Transverse speed of sound and extinction coefficient at 193 nm of crystals that contain tellurium

For 10 crystals that contain tellurium, the transverse speed of sound and extinction coefficient at 193 nm were calculated with PBEsol using VASP and are given below.

| crystal | transverse speed of sound (km/s) | extinction coefficient at 193 nm |
|---|---|---|
| CuTeCN (P6_3mc) | 1.9 | 1.4 |
| AlInTe2 (Pnma) | 1.5 | 2.4 |
| Al2TeS2 (I4_1md) | 2.5 | 2.1 |
| Cu2HgGeTe4 (I-42m) | 1.8 | 2.1 |
| AlGaTeS2 (Imm2) | 2.3 | 2.0 |
| CdTe (P3_121) | 1.6 | 2.0 |
| Sn2TeSe (P4/mmm) | 2.1 | 1.8 |
| SnTe (rock salt) | 2.2 | 2.2 |
| Ga2TeSeS (Cc) | 2.0 | 2.1 |
| CdCu2SiTe4 (I-42m) | 2.0 | 2.2 |

Values of extinction coefficient at 193 nm extend from 1.4, calculated for CuTeCN, up to 2.4, calculated for AlInTe2. In the present data, the transverse speed of sound and the extinction coefficient at 193 nm are not related in any evident way.